A table of minimum direct gap and formation energy for crystals of space group Cm

The table below lists the minimum direct gap and formation energy of 19 crystals of space group Cm, all calculated with PBE in VASP 6.6.1.

```
crystal      minimum direct gap (eV)  formation energy (eV/atom)
Y3AlInN5                        1.89                     -1.1059
SiC11                           2.47                      0.2939
Al2InAsP2                       1.63                     -0.4445
Na2P2Te3S3                      1.18                     -0.3430
Al2B3P2N3                       1.57                     -0.5578
Mg2ZnCdS4                       2.23                     -1.0575
Al2InBN4                        1.72                     -0.6434
MgZn2GeO4                       1.94                     -1.5872
Ge3TeSeS                        0.61                     -0.1646
ScBiO3                          2.72                     -2.2868
CdHgS2                          0.25                     -0.3754
RbLaZrHfO6                      3.54                     -3.2424
Al8GaInAs10                     1.19                     -0.4405
LuAlGaInO6                      2.30                     -2.4188
ZrHfSi8C10                      0.77                     -0.1420
YGa2InN4                        0.79                     -0.2954
Mg2TeS                          1.93                     -1.0991
Si4Ge                           0.94                      0.0109
Y2ZrHfO7                        3.81                     -3.4346
```

The formation energy is highest for SiC11, at 0.2939 eV/atom, and lowest for Y2ZrHfO7, at -3.4346 eV/atom. The formation energy and the minimum direct gap tend to move in opposite directions: where the formation energy is higher, the minimum direct gap is usually smaller. A case that runs against it is SiC11, whose formation energy of 0.2939 eV/atom exceeds the -0.5578 eV/atom of Al2B3P2N3, while its minimum direct gap of 2.47 eV is larger than the value for Al2B3P2N3, 1.57 eV. Likewise, Si4Ge has a higher formation energy than CdHgS2 (0.0109 eV/atom versus -0.3754 eV/atom), but its minimum direct gap is larger, with 0.94 eV for Si4Ge compared with 0.25 eV for CdHgS2. Taking the 5 crystals that contain oxygen as one group, we find a mean formation energy of -2.5940 eV/atom, and for all other crystals -0.4546 eV/atom.